The following table contains change in volume per atom, maximum gap near the Fermi level and distance to the site's neighbours for 13 tin-doped crystals that contain nitrogen. The values were calculated with VASP at the PBEsol level.

| crystal | crystal structure | defect | change in volume (%) | max. gap near the Fermi level (eV) | mean distance to neighbours (Å) |
|---|---|---|---|---|---|
| Sc4InN5 | I4/m | Sn-doped, cell of 40 atoms | −0.345 | 0.8 | 2.239 |
| YScAl2N4 | P2/m | Sn-doped, cell of 32 atoms | 0.164 | 0.9 | 2.239 |
| GaInN2 | P3m1 | Sn-doped, cell of 36 atoms | 0.481 | 0.3 | 2.068 |
| Y2InN3 | I4/mmm | Sn-doped, cell of 30 atoms | 0.486 | 0.7 | 2.351 |
| InAlN2 | I-42d | Sn-doped, +1.2% biaxial strain in the (001) plane, cell of 32 atoms | 0.587 | 1.2 | 2.136 |
| Al3Ga2P4N | Cm | Sn-doped, cell of 30 atoms | 1.470 | 1.0 | 2.477 |
| YScGaN3 | P3m1 | Sn-doped, cell of 24 atoms | 1.663 | 0.7 | 2.226 |
| ScGaIn2N4 | P3m1 | Sn-doped, cell of 32 atoms | 2.261 | 0.3 | 2.137 |
| Al2Ga3InN6 | P3m1 | Sn-doped, cell of 36 atoms | 2.413 | 0.9 | 2.094 |
| GaAlN2 | Pmn2_1 | Sn-doped, cell of 32 atoms | 2.882 | 2.3 | 2.122 |
| ScAl4InN6 | Cm | Sn-doped, cell of 36 atoms | 3.055 | 2.5 | 2.076 |
| Al5Ga3N8 | Pm | Sn-doped, cell of 32 atoms | 3.382 | 2.5 | 2.133 |
| Si3Ge3N8 | Pm | Sn-doped, cell of 28 atoms | 3.890 | 2.8 | 1.982 |

The change in volume per atom is mostly larger where the maximum gap near the Fermi level is larger. Against this trend, the change in volume per atom of Sn-doped YScAl2N4 (0.164 %) is smaller than that of Sn-doped ScGaIn2N4 (2.261 %), even though the maximum gap near the Fermi level of Sn-doped YScAl2N4 (0.9 eV) is larger than that of Sn-doped ScGaIn2N4 (0.3 eV). For the 3 crystals that contain yttrium, the change in volume per atom averages 0.771 %, whereas the remaining crystals average 2.008 %. The largest change in volume per atom in the table is found for Sn-doped Si3Ge3N8 (3.890 %), the smallest for Sn-doped Sc4InN5 (−0.345 %).